### Point defects in crystals that contain scandium, maximum gap near the Fermi level, distance to the site's neighbours and change in volume per atom

Below are maximum gap near the Fermi level, distance to the site's neighbours and change in volume per atom of 9 point defects in crystals that contain scandium, calculated with PBEsol using the unnamed code.

| crystal | crystal structure | defect | max. gap near the Fermi level (eV) | mean distance to neighbours (Å) | change in volume (%) |
|---|---|---|---|---|---|
| ScTaO4 | P2/c | Nb-doped, cell of 24 atoms | 3.8 | 2.003 | -0.06 |
| ScGaIn2O6 | R3 | Si-doped, cell of 40 atoms | 2.3 | 1.846 | -0.85 |
| BaScIO2 | Cmcm | Te-doped, cell of 30 atoms | 2.2 | 3.966 | 0.29 |
| ScInN2 | Cm | O-doped, cell of 36 atoms | 1.5 | 2.190 | 0.68 |
| CuScO2 | P6_3/mmc | 6.25% P | 1.4 | 2.132 | 0.57 |
| ScTlS2 | P6_3/mmc | Cd-doped, +1% biaxial strain in the (0001) plane, cell of 32 atoms | 0.7 | 2.670 | -0.67 |
| BaScCuSe3 | Cmcm | 16.7% Pb | 0.6 | 2.775 | 3.63 |
| Y3Sc2InN6 | P3m1 | Sr-doped, cell of 36 atoms | 0.6 | 2.509 | 1.21 |
| Sc3AlN4 | R-3m | Pb-doped, cell of 32 atoms | 0.5 | 2.285 | 1.66 |

The maximum gap near the Fermi level ranges from 0.5 eV for Pb-doped Sc3AlN4 to 3.8 eV for Nb-doped ScTaO4. Crystals with a larger change in volume per atom mostly have a smaller maximum gap near the Fermi level. Compare Te-doped BaScIO2 and Cd-doped ScTlS2: the change in volume per atom of Te-doped BaScIO2 is larger (0.29 % against -0.67 %), while its maximum gap near the Fermi level is larger (2.2 eV against 0.7 eV). The 4 crystals that contain oxygen have a mean maximum gap near the Fermi level of 2.4 eV, the others 0.8 eV.